What follows are the calculated density of states near the Fermi level and net spin moment per atom of 12 films with (010) faces. The method was PBEsol, and the program was VASP 6.6.1.

| crystal | crystal structure | film | DOS within 0.2 eV of the Fermi level (states/eV per atom) | net moment per atom (μB) |
|---|---|---|---|---|
| Co5Ir(010) | Cmmm | 21.0 Å | 1.5 | 1.4 |
| FeCo2Ru(010) | – | 8 Å, Ru at the surface | 1.3 | 1.7 |
| Fe3Co5Cu2(010) | – | 10 Å, Cu at the surface | 1.0 | 1.6 |
| Fe4Ni(010) | Fmmm | 5.9 Å | 1.0 | 2.2 |
| NiCu2Pt(010) | Cm | 4.0 Å | 0.9 | 0.2 |
| FeCo(010) | Imma | 5.9 Å | 0.8 | 2.2 |
| FeNiB(010) | Ima2 | 10.0 Å | 0.8 | 0.8 |
| Fe2SiGe(010) | Pmn2_1 | 5.5 Å | 0.8 | 1.0 |
| Fe2Sb3As(010) | – | 13 Å, As at the surface | 0.6 | 0.2 |
| FeNiB2(010) | P2_1/m | 7.5 Å | 0.5 | 0.1 |
| MnFe2Ni3B6(010) | – | 9 Å, Mn at the surface | 0.4 | 0.1 |
| NaMnH4(010) | Cmmm | 13.5 Å | 0.2 | 0.5 |

The density of states near the Fermi level spans a range from 0.2 states/eV per atom for NaMnH4(010) to 1.5 states/eV per atom for Co5Ir(010). There is a clear tendency here. The net spin moment per atom is usually larger when the density of states near the Fermi level is higher. Compare Co5Ir(010) with FeCo(010). The density of states near the Fermi level is 1.5 states/eV per atom for Co5Ir(010) and 0.8 states/eV per atom for FeCo(010). The net spin moment per atom is 1.4 μB for Co5Ir(010) and 2.2 μB for FeCo(010). So Co5Ir(010) has the higher density of states near the Fermi level but the smaller net spin moment per atom. Crystals that contain cobalt number 4 here. They have a mean density of states near the Fermi level of 1.1 states/eV per atom, while the others have one of 0.7 states/eV per atom.